**Calculated minimum direct gap and effective electron mass for crystals that contain oxygen**

The table lists minimum direct gap and effective electron mass for 16 crystals that contain oxygen, calculated at the r2SCAN level with VASP. Before these calculations, all structures had been relaxed with PBEsol. Unlike the other columns, the mean atomic mass follows directly from the formula.

| crystal | structure | minimum direct gap (eV) | mean atomic mass (u) | electron mass (mₑ) |
|---|---|---|---|---|
| ZrSnPb2O6 | I4/m | 2.9 | 72.03 | 0.325 |
| BaSrHf2O6 | Fm-3m | 4.2 | 67.79 | 0.483 |
| Hf3GeO8 | Pmm2 | 2.6 | 61.34 | 0.478 |
| La2LuAlO6 | Pm | 4.0 | 57.58 | 0.551 |
| SrTeO3 | P2_1/m | 2.0 | 52.64 | 1.220 |
| SnPbB2O6 | R-3 | 4.5 | 44.35 | 0.519 |
| ScInO3 | R-3 | 3.7 | 41.55 | 0.454 |
| LiZr2SbO6 | C2/m | 2.8 | 40.71 | 0.803 |
| Sr3ZrTi2O9 | P-3m1 | 2.9 | 39.59 | 0.632 |
| AlInO3 | R3c | 3.1 | 37.96 | 0.313 |
| MgZn6O7 | C2/m | 1.9 | 37.76 | 0.234 |
| Ga2O3 | Ia-3 | 3.2 | 37.49 | 0.255 |
| Mg2HfSiO6 | Cc | 5.6 | 35.12 | 0.459 |
| TiO2 | P6_222 | 3.9 | 26.62 | 1.211 |
| ScAlO3 | I4/mcm | 3.2 | 23.99 | 1.191 |
| SiO2 | P4_12_12 | 6.2 | 20.03 | 0.539 |

The effective electron masses span 0.234 mₑ (MgZn6O7) to 1.220 mₑ (SrTeO3). Sorting by effective electron mass does not bring the mean atomic masses into any clear order. Similar effective electron masses (1.220 mₑ for SrTeO3, 1.211 mₑ for TiO2) come here with clearly different mean atomic masses, 52.64 u and 26.62 u.

Whether all of these crystals can be made is beyond what such calculations show. A few exist only as computed structures.